A computational survey of maximum atomic spin moments in crystals that contain manganese

For 8 crystals that contain manganese, the maximum atomic spin moments given below were computed with VASP 6.6.1 at the r2SCAN level. The crystal structures entering these calculations had been optimized with PBE+U. The mean atomic mass is not a computed quantity but follows directly from the chemical formula.

| crystal | max. spin moment of an atom (μB) | mean atomic mass (u) |
|---|---|---|
| Mn3Cu2SbO8 (R-3m) | 4.05 | 39 |
| KNaMnF6 (P321) | 2.83 | 26 |
| Cs2Mn4Zn2O7 (P4_2/mnm) | 4.41 | 49 |
| LaMn5Co2O12 (C2/m) | 3.88 | 36 |
| La4MnO7 (P6_3mc) | 4.38 | 60 |
| CsMn4O8 (I4/m) | 3.28 | 37 |
| Mn3Cr4PbO12 (Im-3) | 3.83 | 39 |
| Ca3MnO4F (Cc) | 3.57 | 29 |

- In general, the mean atomic mass is higher where the maximum atomic spin moment is larger, although the relation is not strict.
- This tendency is not without exceptions. Although Cs2Mn4Zn2O7 has the larger maximum atomic spin moment (4.41 μB against 4.38 μB for La4MnO7), its mean atomic mass of 49 u is lower than that of La4MnO7, 60 u.
- The maximum atomic spin moment ranges from 2.83 μB for KNaMnF6 to 4.41 μB for Cs2Mn4Zn2O7.